## Calculated lattice parameter a and density of crystals with the Heusler structure

In a series of UPET calculations with PET-MAD-S 1.6, the lattice parameter a and density were determined for 16 crystals with the Heusler structure, and the table summarizes the outcome. The mean atomic mass in the table is not a result of the calculations but follows directly from the chemical formula.

```
crystal	a (Å)	density (g/cm³)	mean atomic mass (u)
Li2AlAg	6.258	4.03	37
LiAl2Rh	6.001	5.03	41
Li2MgTl	6.694	5.37	61
LiGa2Pd	6.118	7.33	63
Mg2CdAg	6.731	5.86	67
LiIn2Ge	7.039	5.89	77
LiGa2Ir	6.038	10.22	85
RbK2Bi	8.654	3.82	93
ScZn2Au	6.360	9.62	93
Zn2AuPd	6.174	12.25	109
Ti2TaW	6.438	11.46	115
NbWMo2	6.386	11.95	117
InRu2W	6.288	13.38	125
CaCdAu2	6.981	10.67	137
LaZnHg2	7.215	10.71	151
Ta2HgMo	6.575	15.39	165
```

The density spans a range from 3.82 g/cm³ for RbK2Bi up to 15.39 g/cm³ for Ta2HgMo. On the whole, the mean atomic mass is higher where the density is higher, even if not every pair of crystals follows this pattern.

An exception to the trend appears when LiGa2Pd is compared with RbK2Bi. The density of LiGa2Pd, 7.33 g/cm³, is higher than that of RbK2Bi, 3.82 g/cm³, and still its mean atomic mass is lower, 63 u against 93 u. For RbK2Bi, the mean atomic mass is higher than for LiGa2Pd, yet the density is lower. The reason lies in the volume per atom: 40.50 Å³ for RbK2Bi against 14.31 Å³ for LiGa2Pd. Because density is the mean atomic mass divided by this volume, the roomier packing decides the comparison. Splitting the table into the 6 crystals that contain lithium and the rest, we obtain mean density values of 6.31 g/cm³ and 10.51 g/cm³, respectively.